Calculated effective hole mass, band gap and formation energy for crystals that contain silicon

For this table we calculated the effective hole mass, band gap and formation energy of 12 crystals that contain silicon, using PBEsol as implemented in VASP.

| crystal | structure | hole mass (mₑ) | band gap (eV) | formation energy (eV/atom) |
|---|---|---|---|---|
| Ti3SiO8 | Immm | 1.90 | 1.5 | -3.023 |
| Na2CaSiO4 | I-42m | 3.69 | 3.8 | -2.487 |
| Si3GeSn4O16 | Immm | 1.33 | 1.8 | -2.058 |
| SiGe3Sn4O16 | Immm | 1.35 | 1.2 | -1.842 |
| SiGeSnPbO8 | Imm2 | 1.42 | 0.5 | -1.699 |
| La3AgSiS7 | P6_3 | 1.17 | 1.8 | -1.664 |
| Zr2SiN4 | Imma | 0.56 | 0.7 | -1.246 |
| Al3Si6N11 | P4bm | 1.25 | 1.2 | -0.884 |
| Os2Si3 | P-4c2 | 0.30 | 0.7 | -0.476 |
| CdAg2SiSe2S2 | C2 | 0.99 | 0.6 | -0.384 |
| Zn3SiGe2P6 | C2 | 0.19 | 0.3 | -0.211 |
| Si5Ge7 | Pm | 0.13 | 0.3 | 0.013 |

The effective hole mass mostly runs against the formation energy: when the formation energy is higher, the effective hole mass is usually smaller. An example that goes the other way: the formation energy of SiGeSnPbO8 (-1.699 eV/atom) is higher than that of Si3GeSn4O16 (-2.058 eV/atom), and still SiGeSnPbO8 has a larger effective hole mass, 1.42 mₑ compared with 1.33 mₑ.

Not all of these crystals are necessarily makeable, and calculations like these cannot settle that. Some exist only on paper.